## Calculated lattice parameter a and effective electron mass for crystals of space group P3m1 that contain tellurium

The table lists lattice parameter a and effective electron mass for 8 crystals of space group P3m1 that contain tellurium, all calculated with PBE+D3 in CP2K 2026.2.

```
crystal    a (Å)  electron mass (mₑ)
ZnPbTe2     4.38               0.292
CdPbTe2     4.61               0.290
Ga2TeSe     3.98               0.117
Zn4TeSe2S   4.04               0.102
Ga4TeSe3    3.89               0.093
Zn2TeSe     4.17               0.089
Zn2CdTe3    4.42               0.071
Zn3HgTe4    4.40               0.052
```

Across these crystals, effective electron mass and lattice parameter a do not follow each other in any evident way.